Take 8 crystals of space group Aem2. Their band gaps, as listed below, were obtained from HSE06 calculations in VASP. The structures were relaxed beforehand. That was done with r2SCAN. Keep in mind that the mean atomic mass is not computed. It is fixed by the formula.

| crystal | band gap (eV) | mean atomic mass (u) |
|---|---|---|
| Cu2HgGeTe4 | 0.00 | 113.8 |
| CdCu2SnSe4 | 0.00 | 84.3 |
| ZnCu2SiTe4 | 0.00 | 91.4 |
| BeCu2SnSe4 | 0.00 | 71.3 |
| Ag2HgGeTe3Se | 0.24 | 118.8 |
| GaCd2AgO4 | 0.61 | 58.3 |
| LaYMgO4 | 5.38 | 45.2 |
| GaH3NF3 | 7.59 | 18.0 |

Put the band gap next to the mean atomic mass. Where the band gap is larger, the mean atomic mass is mostly lower. Ag2HgGeTe3Se and CdCu2SnSe4 break the pattern. The band gap of Ag2HgGeTe3Se is larger: 0.24 eV against 0.00 eV. But its mean atomic mass is higher: 118.8 u against 84.3 u.